## Calculated band gap, mean nearest-neighbour distance and effective hole mass for crystals that contain gallium

We calculate the band gap, mean nearest-neighbour distance and effective hole mass of 10 crystals that contain gallium with PBEsol, running VASP 6.6.1, and collect the results in this table. Unlike the other columns, the mean atomic mass follows from the formula rather than from the calculations.

```
crystal	band gap (eV)	mean nearest-neighbour distance (Å)	mean atomic mass (u)	hole mass (mₑ)
AlGaInSb3 (Cc)	0.340	2.68	96.1	0.060
Ga3AlAs4 (R3m)	0.637	2.45	67.0	0.101
Al3Ga3Sb2As3P (P31m)	0.888	2.45	65.8	0.179
Ga8AsP7 (Cm)	0.591	2.30	53.1	0.204
Y2Sc2AlGaN6 (C2)	0.698	2.17	37.4	0.436
Al3Ga2BN6 (P31m)	3.375	1.77	26.3	0.589
AlGaB2N4 (R3m)	2.585	1.66	21.8	0.634
GaInB2N4 (P2/m)	1.529	1.54	32.8	0.697
ScGaBi2O6 (R-3)	2.636	2.08	62.9	1.624
GaInCu2W4O16 (C2)	0.744	1.89	54.3	1.733
```

AlGaInSb3 shows the smallest band gap (0.340 eV), while Al3Ga2BN6 shows the largest (3.375 eV). As a rule, though not without exceptions, the band gap is smaller where the mean nearest-neighbour distance is larger. Al3Ga3Sb2As3P breaks the pattern relative to Y2Sc2AlGaN6. Its mean nearest-neighbour distance is larger (2.45 Å against 2.17 Å), while its band gap is larger (0.888 eV against 0.698 eV).